**Volume per atom, formation energy, maximum zone-centre phonon frequency without LO shift and minimum optical phonon frequency for crystals of four elements**

Listed here are 11 crystals of four elements with their volume per atom, formation energy, maximum zone-centre phonon frequency without LO shift and minimum optical phonon frequency. I obtained every value from MACE-MPA-0 calculations run in MACE 0.3.16.

```
crystal,volume per atom (Å³),formation energy (eV/atom),"max. phonon at Γ, no LO shift (cm⁻¹)",min. optical phonon at Γ (cm⁻¹)
MnFe2Ni6Pd3 (Pm),12.6,-0.08,248.28,87.50
Zr2HfPb3O9 (Pm),15.0,-2.63,712.03,-64.90
Y4SbClO4 (P2/m),18.7,-2.97,412.63,-62.47
Na2SnPbO4 (P-6m2),16.2,-1.48,565.29,46.24
Zr2NbSiO8 (P-4m2),10.9,-2.83,712.96,-178.82
ZrPtGe3S7 (I4mm),23.4,-0.30,427.85,-147.14
La2SnPbO6 (I4/m),15.8,-2.36,669.86,-218.25
CaHf2PbO6 (Amm2),13.9,-3.10,748.36,-30.40
AlGa7P6N2 (R3m),18.3,-0.36,571.67,39.31
SmFeNiSn2 (I-4m2),20.6,-0.29,197.49,33.29
BaMgCd2O4 (P4/mmm),15.6,-1.54,563.42,-225.59
```

On the whole, the formation energy falls as the maximum zone-centre phonon frequency without LO shift rises, though not for every pair. AlGa7P6N2 and Y4SbClO4 go against this: AlGa7P6N2 has the higher maximum zone-centre phonon frequency without LO shift of the two (571.67 cm⁻¹ against 412.63 cm⁻¹), yet its formation energy is higher (-0.36 eV/atom against -2.97 eV/atom).

In the phonon table, I list imaginary frequencies as negative numbers. Any negative entry means the structure is not stable in this form.